Results for crystals that contain fluorine: band gaps

For 13 crystals that contain fluorine I computed the band gaps with LDA in FLEUR MaX-R8.1. The table gives the results. The calculations start from structures previously relaxed with PBEsol. The mean atomic mass is taken from the formula and is not an output of the calculations.

| crystal | structure | mean atomic mass (u) | band gap (eV) |
|---|---|---|---|
| BaZnAsF | P4/nmm | 74.2 | 0.15 |
| BaCuTeF | P4/nmm | 86.9 | 0.83 |
| InOF | R-3m | 49.9 | 1.30 |
| BaCuSeF | P4/nmm | 74.7 | 1.31 |
| BaCuSF | P4/nmm | 63.0 | 1.46 |
| K2HgF4 | I4/mmm | 50.7 | 1.72 |
| BiOF | R-3m | 81.3 | 2.88 |
| ZrNF | half-Heusler | 41.4 | 3.15 |
| BaCdF4 | R-3m | 54.3 | 3.68 |
| BiF3 | P6_3/mmc | 66.5 | 5.19 |
| Na4ClF3 | Pm-3m | 23.1 | 5.25 |
| BaCa2F6 | P-3m1 | 36.8 | 6.41 |
| AlF3 | R-3c | 21.0 | 7.61 |

The band gap and the mean atomic mass tend to run against each other: a larger band gap mostly comes with a lower mean atomic mass. This does not hold for BiOF and InOF. With 2.88 eV against 1.30 eV, BiOF has the larger band gap, yet its mean atomic mass is higher: 81.3 u against 49.9 u. BiF3 and K2HgF4 are a further exception: BiF3 has the larger band gap (5.19 eV against 1.72 eV), yet its mean atomic mass is higher than that of K2HgF4 (66.5 u against 50.7 u). Of all entries, AlF3 shows the largest band gap, at 7.61 eV, while the smallest band gap belongs to BaZnAsF, at 0.15 eV.